# Crystals that contain silver and their calculated elastic constant C13, density and Young's modulus

For 8 crystals that contain silver we calculated the elastic constant C13, density and Young's modulus with PET-OMAD-S in UPET, and the table collects the results.

```
crystal,structure,C13 (GPa),density (g/cm³),Young's modulus (GPa)
Na4MgAg,I422,9,2.14,14.59
Na2InAgP2,P-4m2,24,4.35,48.00
LiAg2,CdI2 type,29,7.70,78.23
GaAgSiSe4,I-4,32,5.03,45.11
CaAgTeF,P4/nmm,44,6.08,60.61
AgInTe2,R-3m,47,7.60,54.29
CuAg4AuSn6,R-3,54,8.93,47.75
Ag5Pt3,R-3m,109,14.76,143.30
```

If you scan the density column, the top value belongs to Ag5Pt3 with 14.76 g/cm³ and the bottom value to Na4MgAg with 2.14 g/cm³. In general, a higher elastic constant C13 comes with a higher density in this table, with some exceptions. Not every pair fits. For CaAgTeF the elastic constant C13 is 44 GPa and for LiAg2 it is 29 GPa, so CaAgTeF is ahead there. Its density, however, is lower: 6.08 g/cm³ for CaAgTeF, 7.70 g/cm³ for LiAg2.